Calculated minimum direct gap and density of crystals that contain germanium

Calculated with MS2 in VASP, the minimum direct gap and density of 14 crystals that contain germanium are set out below. The mean atomic mass requires no calculation, being determined by the formula.

```
crystal,structure,minimum direct gap (eV),mean atomic mass (u),density (g/cm³)
CsGeCl3,cubic perovskite,1.005,62,3.55
Si3Ge5,Pm,0.726,56,4.27
Ca2Ge,antifluorite,0.712,51,2.76
SiGe,P3m1,1.200,50,3.91
SiGe,Ama2,0.797,50,3.91
GeSnO3,cubic perovskite,2.523,48,6.19
GeS2,I-42d,3.387,46,3.13
GeSnO4,Cmmm,1.299,43,6.53
GeSnO4,I-4m2,2.185,43,5.81
Ge3N4,P6_3/m,2.106,39,5.12
GeO2,P6_222,3.310,35,3.43
TiGeO3,P4mm,2.940,34,4.60
ZrSi2GeO8,C2/m,3.417,29,5.11
Li2MoGeO6,R-3,2.743,28,4.86
```

Where the minimum direct gap is larger, the mean atomic mass is generally lower. GeS2 is an exception: its minimum direct gap is larger than that of Ge3N4 (3.387 eV against 2.106 eV), yet its mean atomic mass is higher (46 u against 39 u).